Calculated values of minimum direct gaps for 8 crystals of space group I4/mcm that contain fluorine follow. Method: HSE06@PBE, program: GPAW. The crystal structures had been relaxed with PBE before these calculations. Mean atomic mass needs no calculation. The formula fixes it.

| crystal | minimum direct gap (eV) | mean atomic mass (u) |
|---|---|---|
| KHF2 | 9.108 | 19.53 |
| KGaF4 | 6.928 | 30.80 |
| KInF4 | 5.587 | 38.32 |
| KAuF4 | 4.452 | 52.01 |
| CsPbF3 | 4.204 | 79.42 |
| NaAuF4 | 4.117 | 49.33 |
| BaPdF4 | 3.491 | 53.29 |
| AgAuF4 | 3.261 | 63.47 |

The minimum direct gap ranges from 3.261 eV for AgAuF4 to 9.108 eV for KHF2. Where the minimum direct gap is larger, the mean atomic mass is usually lower. CsPbF3 and BaPdF4 go against this: CsPbF3 has the larger minimum direct gap (4.204 eV against 3.491 eV), yet its mean atomic mass is higher, 79.42 u against 53.29 u. For the remaining entries the mean minimum direct gap is 3.768 eV, against 6.519 eV for the 4 that contain potassium.